Crystals that contain indium: band gaps

Listed here are 15 crystals that contain indium together with their band gaps. The calculations used r2SCAN as implemented in VASP. Before these calculations, all structures had been relaxed with PBE. The column of mean atomic mass is taken from the formulas alone.

```
crystal	mean atomic mass (u)	band gap (eV)
Al2GaInO6 (P-3m1)	33	3.1
Sc4InN5 (Immm)	36	1.0
Al2GaInN4 (P222_1)	37	2.3
GaInCuO4 (R3m)	45	0.0
AlGa2In2N5 (Imm2)	47	0.9
AlIn3O6 (R32)	47	2.2
Cs2LiInF6 (Fm-3m)	50	6.1
GaInP2 (Pmc2_1)	62	1.3
GaIn2P3 (Imm2)	65	1.1
Zr3Ti3In2C2 (P-4m2)	67	0.0
In4AsN3 (P-43m)	72	0.0
GaIn3As2N2 (R3m)	74	0.0
LiInAg2 (Heusler)	84	0.0
AlIn3 (P-6m2)	93	0.0
InAu2Sn (F-43m)	157	0.0
```

On the whole, band gap runs against mean atomic mass: where the mean atomic mass is higher, the band gap tends to be smaller. The trend does not hold for Cs2LiInF6 and Sc4InN5. Although the mean atomic mass of Cs2LiInF6 is higher (50 u versus 36 u), its band gap is larger (6.1 eV versus 1.0 eV).